### Survey of point defects in crystals that contain silicon with respect to maximum shift of a host atom and outward shift of the neighbours

The following table contains 11 point defects in crystals that contain silicon. For each, the maximum shift of a host atom and outward shift of the neighbours were computed with Tersoff in LAMMPS.

| crystal | crystal structure | defect | max. shift of a host atom (Å) | mean outward shift of neighbours (Å) |
|---|---|---|---|---|
| Si5Ge2 | R3m | Ge vacancy (site 1 of 4), cell of 41 atoms | 2.6 | -0.66 |
| SiGe2 | P3m1 | Ge vacancy (next to 1 Ge and 3 Si), cell of 23 atoms | 2.5 | -0.63 |
| SiGe | Iba2 | Si vacancy, cell of 31 atoms | 1.1 | -0.35 |
| Si7C | P-43m | C-on-Si antisite (next to 1 C), cell of 32 atoms | 0.3 | -0.32 |
| SiO2 | Ima2 | O vacancy (site 3 of 3), cell of 35 atoms | 0.4 | -0.31 |
| Si5C3 | P-43m | C-on-Si antisite (next to 4 Si), cell of 32 atoms | 0.3 | -0.26 |
| Si7Ge5 | Cm | Ge vacancy (site 5 of 5), cell of 23 atoms | 0.6 | -0.09 |
| SiGe7 | P-43m | Ge vacancy (next to 4 Ge), cell of 63 atoms | 0.1 | 0.12 |
| Si3Ge | R-3m | Ge vacancy, cell of 31 atoms | 0.2 | 0.15 |
| Si11Ge | Cm | Si vacancy (site 11 of 11), cell of 35 atoms | 0.2 | 0.21 |
| SiC | Imm2 | Si-on-C antisite (site 3 of 3), cell of 30 atoms | 0.6 | 0.31 |

At the two ends of the range in outward shift of the neighbours are the Ge vacancy in Si5Ge2, with -0.66 Å, and the Si-on-C antisite in SiC, with 0.31 Å. There is a general tendency for the outward shift of the neighbours to be smaller in crystals with a larger maximum shift of a host atom. The tendency does not hold for the Ge vacancy in Si7Ge5 and the C-on-Si antisite in Si7C: with 0.6 Å the maximum shift of a host atom of the Ge vacancy in Si7Ge5 is larger than the 0.3 Å of the C-on-Si antisite in Si7C, while the outward shift of the neighbours of the Ge vacancy in Si7Ge5, -0.09 Å, is larger than that of the C-on-Si antisite in Si7C, -0.32 Å.